# Summary of maximum gap near the Fermi level and distance to the site's neighbours across point defects in crystals that contain gallium

This table holds maximum gap near the Fermi level and distance to the site's neighbours of 12 point defects in crystals that contain gallium, each computed with PBE using VASP.

```
crystal    crystal structure                                                              defect  max. gap near the Fermi level (eV)  mean distance to neighbours (Å)
InGaZnO4                 R3m                                                            14.3% Si                                 1.1                           1.7772
AlGaIn2N4                 Pm                                          Si-doped, cell of 32 atoms                                 0.9                           1.7944
Al3GaO6                   R3                                                            8.33% Si                                 3.9                           1.8261
AlGaO3                  C2/m                                                             5.56% N                                 2.3                           2.0097
Ga4InN5                  R3m                                          Zn-doped, cell of 30 atoms                                 0.7                           2.0572
AlGaAg2O4              P-3m1                                          Sc-doped, cell of 32 atoms                                 1.0                           2.0973
GaInO3                   R-3                                          Sn-doped, cell of 40 atoms                                 1.2                           2.1090
GaN                 wurtzite                                           P-doped, cell of 36 atoms                                 1.3                           2.2283
Sc2GaN3                P-3m1                                          Zr-doped, cell of 24 atoms                                 0.7                           2.2353
GaBP2                    R3m  Si-doped, +1% biaxial strain in the (0001) plane, cell of 28 atoms                                 0.9                           2.2458
LaGaO3                  R-3c                                                             16.7% F                                 2.0                           2.3760
GaP                 wurtzite                                          Te-doped, cell of 36 atoms                                 1.1                           2.6907
```

No clear link between the maximum gap near the Fermi level and the distance to the site's neighbours is visible here. Of the entries, 6 contain oxygen. Their maximum gap near the Fermi level averages 1.9 eV, that of the others 0.9 eV.